Each row is one of 8 point defects in crystals that contain indium. The columns give the defect formation energy and maximum shift of a host atom. These are calculated values, obtained with PBEsol in the unnamed plane-wave code.

```
crystal    crystal structure                                      defect  defect formation energy (eV)  max. shift of a host atom (Å)
InS                     Pnnm            S interstitial, cell of 33 atoms                           2.1                            1.0
EuIn2As2            P6_3/mmc           In interstitial, cell of 31 atoms                           1.6                            1.9
InAg4                  P-6m2                In vacancy, cell of 39 atoms                          -0.1                            0.9
AgInTe2                P-4m2                Te vacancy, cell of 31 atoms                           1.9                            0.7
Ca4In2N             I4_1/amd                 N vacancy, cell of 27 atoms                           3.0                            0.2
AlIn2N3                   Cm   N vacancy (site 4 of 6), cell of 23 atoms                           1.3                            0.2
In5Sn                    R32                Sn vacancy, cell of 23 atoms                           0.4                            0.1
Ga3In2As5                R3m  As vacancy (site 2 of 5), cell of 39 atoms                           2.0                            0.5
```

Knowing the maximum shift of a host atom of a crystal here does not help predict its defect formation energy. The In interstitial in EuIn2As2 has the largest maximum shift of a host atom in the table, 1.9 Å. The Sn vacancy in In5Sn has the smallest maximum shift of a host atom, 0.1 Å. The defects are neutral. Their energies are for atoms exchanged with the pure elements.